# Minimum optical phonon frequency, maximum zone-centre phonon frequency without LO shift and formation energy of crystals of space group Pmc2_1

I calculated the minimum optical phonon frequency, maximum zone-centre phonon frequency without LO shift and formation energy of 6 crystals of space group Pmc2_1 with PBE, using VASP, and collected the results in the following table.

| crystal | min. optical phonon at Γ (cm⁻¹) | max. phonon at Γ, no LO shift (cm⁻¹) | formation energy (eV/atom) |
|---|---|---|---|
| NbAl3Pt2 | 37.8 | 381.4 | −0.66 |
| AlNi2As | 107.8 | 339.4 | −0.40 |
| GaNi2As | 88.0 | 267.0 | −0.34 |
| MgZnSe2 | 49.1 | 280.6 | −0.97 |
| TiSiO4 | 33.1 | 1144.2 | −2.91 |
| GaInSb2 | 32.4 | 199.8 | −0.12 |

I found that a higher maximum zone-centre phonon frequency without LO shift usually went together with a lower formation energy. NbAl3Pt2 and MgZnSe2 went against this. With 381.4 cm⁻¹, NbAl3Pt2 had a higher maximum zone-centre phonon frequency without LO shift than MgZnSe2, which had 280.6 cm⁻¹. Even so, the formation energy of NbAl3Pt2, −0.66 eV/atom, was higher than that of MgZnSe2, −0.97 eV/atom. At the top end, the formation energy of GaInSb2 was −0.12 eV/atom. At the bottom end was TiSiO4, with a formation energy of −2.91 eV/atom.